The table lists 7 crystals of space group F-43m with their Young's modulus, transverse speed of sound and volume per atom. All values were calculated with PBE in VASP 6.6.1.

```json
[
  {"crystal": "TaMnAlNi", "Young's modulus (GPa)": 185, "transverse speed of sound (km/s)": 2.62, "volume per atom (Å³)": 13.391},
  {"crystal": "Mg4SnPbO8", "Young's modulus (GPa)": 154, "transverse speed of sound (km/s)": 3.29, "volume per atom (Å³)": 11.976},
  {"crystal": "Sc2ZnN2F2", "Young's modulus (GPa)": 99, "transverse speed of sound (km/s)": 3.08, "volume per atom (Å³)": 13.400},
  {"crystal": "CsKGaAgF6", "Young's modulus (GPa)": 27, "transverse speed of sound (km/s)": 1.46, "volume per atom (Å³)": 17.226},
  {"crystal": "CsRbSnCl6", "Young's modulus (GPa)": 12, "transverse speed of sound (km/s)": 1.23, "volume per atom (Å³)": 32.959},
  {"crystal": "CsRbSnBr6", "Young's modulus (GPa)": 11, "transverse speed of sound (km/s)": 1.04, "volume per atom (Å³)": 38.255},
  {"crystal": "CsRbSnI6", "Young's modulus (GPa)": 9, "transverse speed of sound (km/s)": 0.90, "volume per atom (Å³)": 47.556}
]
```

The volume per atom and the transverse speed of sound tend to move in opposite directions. Where the volume per atom is larger, the transverse speed of sound is mostly lower. Not every pair follows this. Sc2ZnN2F2 has a volume per atom of 13.400 Å³, and TaMnAlNi one of 13.391 Å³. The transverse speed of sound of Sc2ZnN2F2 is higher, however, at 3.08 km/s compared with 2.62 km/s.